Crystals of space group C2/m and their density and density of states near the Fermi level

I calculated the density and density of states near the Fermi level of 11 crystals of space group C2/m with PBE, running CP2K, and set out the values in the table below. The mean atomic mass is derived from the formula of each crystal and not from the calculations.

| crystal | mean atomic mass (u) | density (g/cm³) | DOS within 0.2 eV of the Fermi level (states/eV per atom) |
|---|---|---|---|
| In2Ni3Sb2 | 93 | 8.207 | 0.497 |
| CrAsP | 53 | 6.240 | 0.311 |
| SiGePb2 | 129 | 7.195 | 0.376 |
| BaHgPb | 182 | 8.663 | 0.281 |
| LiZr2S4 | 45 | 3.625 | 0.337 |
| Li3Al2Bi2 | 70 | 4.904 | 0.234 |
| TiO | 32 | 4.878 | 0.338 |
| NbVGa6 | 70 | 7.487 | 0.230 |
| Ti4AlN5 | 29 | 5.106 | 0.314 |
| Nb2W3 | 147 | 14.655 | 0.509 |
| ZrHf2WC4 | 85 | 11.800 | 0.295 |

Of the crystals in the table, Nb2W3 has the highest density, 14.655 g/cm³, and LiZr2S4 the lowest, 3.625 g/cm³. On the whole, crystals with a higher mean atomic mass also have a higher density, although the rule is not without exceptions. A counterexample: SiGePb2 (mean atomic mass 129 u, density 7.195 g/cm³) and ZrHf2WC4 (mean atomic mass 85 u, density 11.800 g/cm³). The mean atomic mass of SiGePb2 is higher, yet its density is lower. Comparing SiGePb2 with ZrHf2WC4, the heavier atoms of SiGePb2 are outweighed by the larger space they fill. With a volume per atom of 29.720 Å³ against 11.963 Å³, SiGePb2 ends up as the less dense crystal.